# Calculated minimum direct gap and effective hole mass of crystals that contain gallium

The minimum direct gap and effective hole mass below were calculated for 7 crystals that contain gallium with LDA, using ABINIT 10.8.3. The structures used here were relaxed with PBEsol in advance. Mean atomic mass comes from the formula, not from the calculations.

```
crystal	structure	minimum direct gap (eV)	hole mass (mₑ)	mean atomic mass (u)
GaAlSb2	I-42d	0.575	0.09	85.1
GaAlAs2	I-42d	1.018	0.14	61.6
GaP	zinc blende	1.673	0.20	50.3
Al2GaAsP2	I-4m2	1.580	0.25	43.4
GaAlP2	I-42d	1.473	0.27	39.7
Ga3P2N	Cmc2_1	1.605	0.49	47.5
GaAlN2	I-42d	2.943	0.55	31.2
```

By and large, the crystals with the higher mean atomic mass are those with the smaller effective hole mass. Against this tendency, the mean atomic mass of Ga3P2N exceeds that of Al2GaAsP2 (47.5 u against 43.4 u), while its effective hole mass is larger: 0.49 mₑ against 0.25 mₑ.

The largest effective hole mass belongs to GaAlN2 (0.55 mₑ), the smallest to GaAlSb2 (0.09 mₑ). Effective hole mass falls at each step down the group: GaAlN2 0.55 mₑ, GaAlP2 0.27 mₑ, GaAlAs2 0.14 mₑ, GaAlSb2 0.09 mₑ.